# Films with (11-20) faces: surface energy and mean nearest-neighbour distance

Below are the surface energy and mean nearest-neighbour distance of 10 films with (11-20) faces. The values are results of PET-OMAD-S calculations carried out with UPET 0.3.1.

```
crystal           crystal structure    film  surface energy (J/m²)  mean nearest-neighbour distance (Å)
MoP(11-20)                  WC type   9.6 Å                    2.5                                2.405
PtRh(11-20)                    R-3m   5.5 Å                    2.5                                2.595
ZrTi2C(11-20)              P6_3/mmc   7.6 Å                    2.4                                2.265
BaAgAs(11-20)              P6_3/mmc   6.8 Å                    0.8                                2.794
ZnS(11-20)                      R3m   5.7 Å                    0.5                                2.263
GeTe(11-20)                     R3m  16.6 Å                    0.4                                2.799
Cd5Te4S(11-20)                  R3m   6.7 Å                    0.3                                2.684
ZnCdHgTe3(11-20)               P3m1   6.7 Å                    0.2                                2.688
Cd2TeS(11-20)                   R3m   4.4 Å                    0.2                                2.532
Ga2AsN(11-20)                  P3m1   7.1 Å                    0.1                                2.034
```

Comparing the surface energy with the mean nearest-neighbour distance for these crystals gives no clear relation.